For 6 crystals that contain magnesium, we calculated band gap and effective hole mass with LDA as implemented in FLEUR MaX-R8.1, and the results are collected below. The structures used here had already been relaxed with r2SCAN. The mean atomic mass simply comes from the formula and is not an output of the calculations.

```json
[
  {"crystal": "CaMgBiF", "structure": "P4/nmm", "band gap (eV)": 0.68, "hole mass (mₑ)": 0.367, "mean atomic mass (u)": 73},
  {"crystal": "Mg3P2", "structure": "P-3m1", "band gap (eV)": 1.13, "hole mass (mₑ)": 0.301, "mean atomic mass (u)": 27},
  {"crystal": "MgWN2", "structure": "P6_3/mmc", "band gap (eV)": 1.03, "hole mass (mₑ)": 0.368, "mean atomic mass (u)": 59},
  {"crystal": "Mg4ZnCdO6", "structure": "P-3m1", "band gap (eV)": 2.24, "hole mass (mₑ)": 1.232, "mean atomic mass (u)": 31},
  {"crystal": "MgHgS2", "structure": "R3m", "band gap (eV)": 0.58, "hole mass (mₑ)": 0.244, "mean atomic mass (u)": 72},
  {"crystal": "MgCl2", "structure": "rutile", "band gap (eV)": 4.32, "hole mass (mₑ)": 1.422, "mean atomic mass (u)": 32}
]
```

The largest band gap in the table belongs to MgCl2 (4.32 eV), the smallest to MgHgS2 (0.58 eV). The band gap and the effective hole mass tend to go up together: where the band gap is larger, the effective hole mass is mostly larger as well. Look at Mg3P2 and CaMgBiF to see that the rule is not strict: Mg3P2 has a larger band gap (1.13 eV against 0.68 eV), but a smaller effective hole mass (0.301 mₑ against 0.367 mₑ).